**Table of surface energy and mean nearest-neighbour distance for films that contain tungsten**

The table lists the surface energy and mean nearest-neighbour distance of 16 films that contain tungsten, calculated with CHGNet 0.3.0 in the chgnet package.

| crystal | crystal structure | film | surface energy (J/m²) | mean nearest-neighbour distance (Å) |
|---|---|---|---|---|
| RuWO5(010) | Amm2 | 9.8 Å | 0.47 | 1.898 |
| ZnWO4(001) | P2/c | 12.3 Å | 0.77 | 1.898 |
| Sr2ZnWO6(010) | P2_1/c | 5.6 Å | 0.75 | 1.956 |
| HfWO4(010) | Cmmm | 7.0 Å | 0.63 | 1.994 |
| IrWO4(100) | Cmmm | 13.1 Å | 0.86 | 2.003 |
| Sr2MgWO6(100) | I4/m | 11.0 Å | 1.14 | 2.028 |
| NbWCN(010) | Cm | 8.7 Å | 1.70 | 2.119 |
| WP2(110) | C2/m | 11.6 Å | 0.60 | 2.359 |
| WSi2(001) | I4/mmm | 3.9 Å | 0.83 | 2.547 |
| WMo3Si8(010) | Immm | 11.8 Å | 0.63 | 2.558 |
| W2MoSi6(100) | C2/m | 11.7 Å | 0.63 | 2.562 |
| WAs2(100) | C2/m | 8.0 Å | 0.64 | 2.585 |
| WMo(100) | Cmmm | 9.4 Å | 2.57 | 2.678 |
| WMo2(010) | Fmmm | 8.9 Å | 2.04 | 2.680 |
| NbW2Mo(010) | Cmm2 | 6.7 Å | 2.11 | 2.727 |
| WSn2(0001) | P6_222 | 7.5 Å | 0.11 | 2.777 |

WMo(100) had the highest surface energy, 2.57 J/m², and WSn2(0001) the lowest, 0.11 J/m². No clear relation between surface energy and mean nearest-neighbour distance showed up in this table. Taken as a group, the 5 crystals that contain molybdenum averaged 1.60 J/m² in surface energy, the remaining ones 0.77 J/m². HfWO4(010) and WAs2(100) had nearly the same surface energy, 0.63 J/m² and 0.64 J/m², but clearly different mean nearest-neighbour distance: 1.994 Å against 2.585 Å.